**Crystals of space group R-3m that contain selenium: density, volume per atom and band gap**

The table below holds 18 crystals of space group R-3m that contain selenium. Its columns give the density, volume per atom and band gap. The values come from calculations with r2SCAN+rVV10 in VASP. Mean atomic mass needs no calculation of the crystal. The formula fixes it.

```
crystal      density (g/cm³)  volume per atom (Å³)  mean atomic mass (u)  band gap (eV)
La2Se3                   5.2                 32.99                   103           2.28
GePb3Se4                 7.0                 30.01                   126           0.00
Sb2TeSe2                 6.1                 28.93                   106           0.55
GeBi2Te2Se2              7.6                 28.22                   129           0.00
Sc2Te2Se                 5.1                 27.60                    85           0.46
Sb2Se3                   5.9                 27.17                    96           0.15
As2Te2Se                 6.0                 26.72                    97           0.58
Ge2Pb3Se5                7.4                 25.99                   116           0.30
Cd2TeSe                  7.1                 25.20                   108           0.00
Sc2Se3                   4.5                 24.25                    65           1.51
LiYSe2                   4.6                 22.85                    63           1.90
HgAsSe2                  7.9                 22.84                   108           0.00
NaAsSe2                  4.7                 22.67                    64           1.01
NbSe2                    6.1                 22.62                    84           0.00
ZrHfSe4                  7.4                 21.93                    98           0.00
LiInSe2                  5.4                 21.36                    70           1.24
LiAsSe2                  4.9                 20.19                    60           1.12
Mo2PSe2                  6.7                 19.01                    76           0.00
```

Look at the density and the band gap side by side. Where the density is higher, the band gap is mostly smaller. One exception is Ge2Pb3Se5 against NbSe2. Ge2Pb3Se5 has the higher density (7.4 g/cm³ against 6.1 g/cm³). Yet its band gap is larger: 0.30 eV against 0.00 eV.